To get a feel for how such data can be read, we start from a table of 17 crystals of two elements. Their transverse speed of sound, shear modulus and mean nearest-neighbour distance were calculated with PET-MAD-S 1.6 in UPET.

| crystal | transverse speed of sound (km/s) | shear modulus (GPa) | mean nearest-neighbour distance (Å) |
|---|---|---|---|
| AlP (NiAs type) | 3.783 | 43 | 2.522 |
| NbIr3 (Cu3Au type) | 3.259 | 199 | 2.758 |
| Al7Ir (Cmmm) | 3.139 | 52 | 2.735 |
| RhMo3 (Pm-3n) | 3.006 | 96 | 2.550 |
| NbMo2 (P-3m1) | 2.809 | 76 | 2.759 |
| BiO2 (fluorite) | 2.705 | 72 | 2.365 |
| V3W5 (Im-3m) | 2.510 | 94 | 2.690 |
| CuAg3 (Cu3Au type) | 2.123 | 45 | 2.827 |
| ZnPt (P4/mmm) | 2.062 | 65 | 2.657 |
| SnP (P-3m1) | 1.888 | 17 | 2.424 |
| PbF2 (fluorite) | 1.796 | 25 | 2.567 |
| YAg (Cmcm) | 1.761 | 20 | 3.026 |
| ThY (P4/mmm) | 1.639 | 22 | 3.524 |
| Ag3Au (Cu3Au type) | 1.536 | 29 | 2.919 |
| LaTe (wurtzite) | 1.236 | 7 | 3.114 |
| CaPb2 (Pnma) | 1.047 | 9 | 3.258 |
| Au3Sn (Imm2) | 0.858 | 11 | 2.849 |

The shear modulus and the transverse speed of sound generally go up together here: where the shear modulus is higher, the transverse speed of sound is usually higher too. Not every pair follows the trend, however. V3W5 has a higher shear modulus than AlP, with 94 GPa compared with 43 GPa, but its transverse speed of sound of 2.510 km/s is lower than the 3.783 km/s of AlP. If we sort the table by shear modulus, NbIr3 comes out on top with 199 GPa, and LaTe sits at the bottom with 7 GPa.